Results for crystals that contain scandium, minimum optical phonon frequency and minimum direct gap

Below are the minimum optical phonon frequency and minimum direct gap for 10 crystals that contain scandium, calculated with PBEsol as implemented in the unnamed plane-wave code.

\begin{tabular}{lrrr}
\hline
crystal & structure & min. optical phonon at Γ (cm⁻¹) & minimum direct gap (eV) \\
\hline
Sc4InN5 & Immm & 117.7 & 0.7 \\
BaSc2ZrO6 & P4/mmm & -292.4 & 1.4 \\
CaSc2ZrO6 & P4/mmm & -294.2 & 1.4 \\
Y2ScCu3O6 & C2/m & 33.0 & 2.5 \\
ScIn3N4 & P-43m & 113.5 & 1.1 \\
LuScZr2O7 & Imma & -166.5 & 2.0 \\
Sc2O3 & Ia-3 & 158.8 & 3.9 \\
KScZr2O6 & P4/mmm & -278.9 & 2.0 \\
ScGaN2 & Pmmn & 55.5 & 1.5 \\
ScGa2InS6 & Imm2 & -149.6 & 0.2 \\
\hline
\end{tabular}

Looking at the minimum direct gap, the extremes are Sc2O3 at 3.9 eV and ScGa2InS6 at 0.2 eV. The minimum optical phonon frequency does not follow the minimum direct gap in any clear way in this set. The 3 crystals that contain indium have a mean minimum direct gap of 0.7 eV, against 2.1 eV for the rest. In the phonon table, any negative frequency should be read as an imaginary one. An imaginary frequency means the structure is not stable in this form.